Data brief on crystals that contain gallium: minimum direct gaps

For 13 crystals that contain gallium, I give the minimum direct gaps below. These are calculated values, obtained with r2SCAN+D3(BJ) as implemented in GPAW 26.7.0. I used structures that had already been relaxed with PBEsol. Unlike the other columns, the mean atomic mass follows from the formula alone. These calculations do not show whether every one of these crystals can be made, and some exist only on paper.

```
crystal,structure,minimum direct gap (eV),mean atomic mass (u)
BaSrGa4Te8,C2,0.858,108.90
GaCuSe2,I-42d,0.581,72.80
Ga6As5P,P3m1,1.067,68.66
Ga3As2P,P6_3mc,1.211,65.00
AlGa7As5P3,Cm,1.466,61.41
Ga2AsP,R3m,1.520,61.34
Ga4SeS3,Pm,2.366,56.76
GaInS3,R32,1.180,56.14
Ga2In3N5,Cm,0.510,55.39
Ga8AsP7,R3,0.433,53.10
GaN,wurtzite,2.524,41.87
AlGaPN,Cm,0.686,35.42
GaAl3N4,Pm-3m,2.564,25.84
```

Across this table, knowing the mean atomic mass says little about the minimum direct gap. For minimum direct gap, the range runs from 0.433 eV for Ga8AsP7 up to 2.564 eV for GaAl3N4.